**Computed band gap and effective electron mass of crystals of space group I4/mcm**

We calculated band gap and effective electron mass for 7 crystals of space group I4/mcm with PBE in FLEUR, and the results are collected in the table below. The geometries were taken as relaxed with PBEsol, a different method from the one used for these results. Unlike the other columns, mean atomic mass follows from the chemical formula alone.

| crystal | band gap (eV) | mean atomic mass (u) | electron mass (mₑ) |
|---|---|---|---|
| BaTe2 | 0.34 | 131 | 0.4 |
| LuScO3 | 0.71 | 54 | 1.6 |
| LaLuO3 | 2.28 | 72 | 0.9 |
| LuYO3 | 1.89 | 62 | 1.1 |
| LiInTe2 | 0.40 | 94 | 0.2 |
| AlInO3 | 0.89 | 38 | 0.2 |
| YAlO3 | 3.71 | 33 | 0.6 |

YAlO3 comes out on top for band gap with 3.71 eV, while BaTe2 sits at the bottom with 0.34 eV. In most cases a higher mean atomic mass goes along with a smaller band gap. LaLuO3 goes against this: its mean atomic mass is higher than that of LuScO3 (72 u against 54 u), yet its band gap is larger (2.28 eV against 0.71 eV).